Table of band gap and ionisation energy for films with (100) faces

For 11 films with (100) faces, I calculated the band gap and ionisation energy with HSE06@PBE in GPAW 26.7.0. The results are in the table below. The calculations used crystal structures that had previously been relaxed with PBE.

| crystal | crystal structure | film | band gap (eV) | ionisation energy (eV) |
|---|---|---|---|---|
| BaCdSbF(100) | P4/nmm | 7.0 Å | 0.925 | 3.54 |
| KMgSb(100) | P4/nmm | 19.4 Å | 1.586 | 3.99 |
| AlGa2SbAs2(100) | Imm2 | 8.4 Å | 1.318 | 5.13 |
| Al2Ga3As5(100) | Imm2 | 6.1 Å | 0.915 | 5.54 |
| Al4N3F3(100) | C2 | 12.3 Å | 2.829 | 5.69 |
| Ag2IBr(100) | P4/nmm | 6.4 Å | 1.454 | 6.10 |
| LaClO(100) | P4/nmm | 6.2 Å | 5.605 | 6.54 |
| Mg2Zn2ClF7(100) | – | 13 Å, Cl at the surface | 2.817 | 7.90 |
| MgGeO3(100) | C2/m | 11.6 Å | 3.383 | 8.19 |
| Al2O3(100) | C2/m | 11.6 Å | 6.090 | 8.31 |
| KAlF4(100) | I-4m2 | 11.0 Å | 8.345 | 10.68 |

In the table, KAlF4(100) has the highest ionisation energy and BaCdSbF(100) the lowest ionisation energy, with values of 10.68 eV and 3.54 eV respectively. The band gap and the ionisation energy tend to rise together: crystals with a larger band gap mostly show a higher ionisation energy. This does not hold for KMgSb(100) and Al2Ga3As5(100). The band gap of KMgSb(100) is larger, at 1.586 eV against 0.915 eV, but its ionisation energy is lower, at 3.99 eV against 5.54 eV.